Crystals of space group R-3m: mean nearest-neighbour distance, basal-plane Drude plasma energy and Fermi velocity

For 8 crystals of space group R-3m we calculated the mean nearest-neighbour distance, basal-plane Drude plasma energy and Fermi velocity with PBEsol, using GPAW. The results are collected in the table below. Mean atomic masses were computed from the chemical formulae and do not depend on the calculations.

| crystal | mean nearest-neighbour distance (Å) | mean atomic mass (u) | basal-plane Drude plasma energy (eV) | mean Fermi velocity (×10⁵ m/s) |
|---|---|---|---|---|
| MgIn | 3.0472 | 70 | 9.004 | 12.013 |
| CaSi2 | 2.5910 | 32 | 2.116 | 4.090 |
| Hf2PC | 2.3972 | 100 | 5.904 | 6.970 |
| Hf2BC | 2.3311 | 95 | 6.166 | 5.950 |
| Zr2C | 2.2774 | 65 | 4.201 | 3.960 |
| Hf2C | 2.2573 | 123 | 4.307 | 3.880 |
| HfTiC2 | 2.2146 | 63 | 3.561 | 5.741 |
| Ti2C | 2.0978 | 36 | 3.967 | 2.954 |

In general, the mean atomic mass tends to be higher where the basal-plane Drude plasma energy is higher. The comparison of MgIn with Hf2C runs counter to this trend. Although MgIn has the higher basal-plane Drude plasma energy of the two (9.004 eV against 4.307 eV), its mean atomic mass is lower (70 u against 123 u). In the series Ti2C 3.967 eV, Zr2C 4.201 eV, Hf2C 4.307 eV, in which a single element is replaced by the next one down its group, the basal-plane Drude plasma energy increases at each step.